For 15 crystals of three elements, the effective electron mass, effective hole mass and minimum direct gap were calculated with PBE+D3(BJ) in GPAW 26.7.0. The results are given below. All structures had previously been relaxed with PBEsol. The column for mean atomic mass is derived from the formula of each crystal and involves no calculation.

```
crystal   structure  electron mass (mₑ)  hole mass (mₑ)  minimum direct gap (eV)  mean atomic mass (u)
GaIn3P4        Pmm2               0.069             0.2                     0.82                  67.3
Cd2SeS        P-4m2               0.088             0.2                     0.80                  84.0
Ga2InP3       I-4m2               0.105             0.2                     1.29                  57.9
MgZn3Te4      I-42m               0.115             0.2                     1.53                  91.4
Ga2CdSe4        I-4               0.141             0.3                     1.49                  81.1
Mg3CdTe4         Cm               0.146             0.3                     1.84                  87.0
GaInO3          R-3               0.179             1.7                     1.89                  46.5
Al4Sb3As      I-42m               0.179             0.2                     1.08                  68.5
Ga2HgS4         I-4               0.198             0.4                     1.75                  66.9
MgPbS2         Pmmn               0.277             0.4                     1.51                  73.9
SrGa2As2     P2_1/c               0.317             0.6                     1.35                  75.4
CsAgO        I4/mmm               0.391             2.4                     1.52                  85.6
Bi2TeO6         R-3               0.631             5.3                     2.81                  71.3
Cu3AuO2        R-3m               1.048             0.8                     0.45                  69.9
KCu3O2         R-3m               1.360             3.2                     1.56                  43.6
```

A mean effective hole mass of 2.7 mₑ is found for the 5 crystals that contain oxygen. The other crystals average 0.3 mₑ. The effective hole mass mostly increases along with the effective electron mass, with some exceptions. Compare Al4Sb3As and Ga2CdSe4: the effective electron mass is 0.179 mₑ for Al4Sb3As and 0.141 mₑ for Ga2CdSe4, so Al4Sb3As has the larger effective electron mass. Its effective hole mass is nevertheless smaller, at 0.2 mₑ against 0.3 mₑ.